Listed below are the density and volume per atom of 7 crystals of space group I4/mmm, as calculated in VASP with PBE. Whereas the other quantities were calculated, the mean atomic mass is fixed by the chemical formula.

| crystal | density (g/cm³) | volume per atom (Å³) | mean atomic mass (u) |
|---|---|---|---|
| Pt2S | 15.3 | 15.2 | 140.74 |
| Hf4N | 13.1 | 18.5 | 145.59 |
| ZnAg2 | 9.3 | 16.7 | 93.71 |
| Zr3Ti | 6.1 | 21.7 | 80.38 |
| BP2 | 2.8 | 14.2 | 24.25 |
| Si5N | 2.8 | 15.2 | 25.74 |
| Li3B4 | 1.5 | 10.2 | 9.15 |

In most cases, a larger volume per atom is accompanied by a higher mean atomic mass. Zr3Ti departs from this tendency: its volume per atom is larger than that of Pt2S (21.7 Å³ against 15.2 Å³), yet its mean atomic mass is lower (80.38 u against 140.74 u). Of the crystals in the table, Zr3Ti has the largest volume per atom (21.7 Å³) and Li3B4 the smallest (10.2 Å³).